**Table: formation energy, lattice parameter c and band gap for crystals of space group R-3c that contain oxygen**

Here we have 13 crystals of space group R-3c that contain oxygen. For each one the table gives the formation energy, lattice parameter c and band gap. These are calculated values, from PW91 runs in SIESTA 5.4.2.

| crystal | formation energy (eV/atom) | c (Å) | band gap (eV) |
|---|---|---|---|
| LaYO3 | −3.5291 | 14.724 | 4.2 |
| LaScO3 | −3.6249 | 13.945 | 4.0 |
| AlGaO3 | −2.3910 | 13.152 | 2.7 |
| AlBiO3 | −2.1247 | 13.117 | 2.3 |
| Sr3LiSbO6 | −2.5578 | 11.380 | 2.9 |
| LaLuO3 | −3.5206 | 14.510 | 3.8 |
| AlInO3 | −2.2687 | 13.010 | 1.9 |
| Sr3LiNbO6 | −3.0269 | 11.270 | 3.3 |
| YAlO3 | −3.4261 | 12.778 | 5.0 |
| TaCuO3 | −2.1786 | 14.151 | 0.8 |
| TaAgO3 | −2.1748 | 13.829 | 1.9 |
| LiNbO3 | −2.6542 | 13.730 | 2.4 |
| Sr3LiTaO6 | −3.0964 | 11.273 | 3.8 |

For AlBiO3 the formation energy is −2.1247 eV/atom. No crystal in the table goes above that. For LaScO3 it is −3.6249 eV/atom, and none goes below. Now compare formation energy and band gap. Crystals with a higher formation energy mostly have a smaller band gap. This is a tendency, not a strict rule.

The trend does not hold for every pair. Compare AlBiO3 with TaCuO3. The formation energy of AlBiO3 is −2.1247 eV/atom, that of TaCuO3 is −2.1786 eV/atom. But the band gap of AlBiO3 is larger, at 2.3 eV against 0.8 eV. Look at the 3 crystals that contain lanthanum. On average their formation energy is −3.5582 eV/atom. For all the others it is −2.5899 eV/atom.